# Lattice parameter a, density and shear modulus of crystals of space group F-43m that contain selenium

This table lists the lattice parameter a, density and shear modulus of 13 crystals of space group F-43m that contain selenium, calculated with MACE-MPA-0 in MACE 0.3.16. The mean atomic mass is determined by the formula and is therefore independent of the method used.

| crystal | a (Å) | density (g/cm³) | mean atomic mass (u) | shear modulus (GPa) |
|---|---|---|---|---|
| FeMo4Se8 | 10.228 | 6.7 | 82 | 38.77 |
| AlMo4Se8 | 10.270 | 6.4 | 80 | 36.42 |
| InMo4Se8 | 10.431 | 6.6 | 87 | 32.15 |
| Ta4AlTe4Se4 | 11.022 | 7.8 | 121 | 28.05 |
| GaNi4CuSe8 | 10.246 | 6.2 | 71 | 26.95 |
| InCo4AuSe8 | 10.400 | 7.0 | 84 | 26.79 |
| MgCr4CdSe8 | 10.839 | 5.1 | 70 | 21.37 |
| Cr4InAuSe8 | 10.819 | 6.0 | 82 | 18.02 |
| Ta4InTe4Se4 | 11.172 | 7.9 | 128 | 16.94 |
| Zr4CuAuSe8 | 11.118 | 6.1 | 90 | 13.41 |
| V4InAuSe8 | 10.824 | 6.0 | 82 | 13.38 |
| CaMn4ZnSe8 | 10.989 | 4.8 | 68 | 9.88 |
| Li3TaTe2Se2 | 12.905 | 3.8 | 77 | 6.87 |

Within the table, the shear modulus is highest for FeMo4Se8, at 38.77 GPa, and lowest for Li3TaTe2Se2, at 6.87 GPa. In general, a higher shear modulus is accompanied by a smaller lattice parameter a, with some exceptions. The tendency does not hold for Ta4AlTe4Se4 and Cr4InAuSe8. Although the shear modulus of Ta4AlTe4Se4 is higher (28.05 GPa compared with 18.02 GPa), its lattice parameter a, 11.022 Å, is larger than that of Cr4InAuSe8, 10.819 Å. The 3 crystals that contain molybdenum have a mean shear modulus of 35.78 GPa, compared with 18.17 GPa for the others.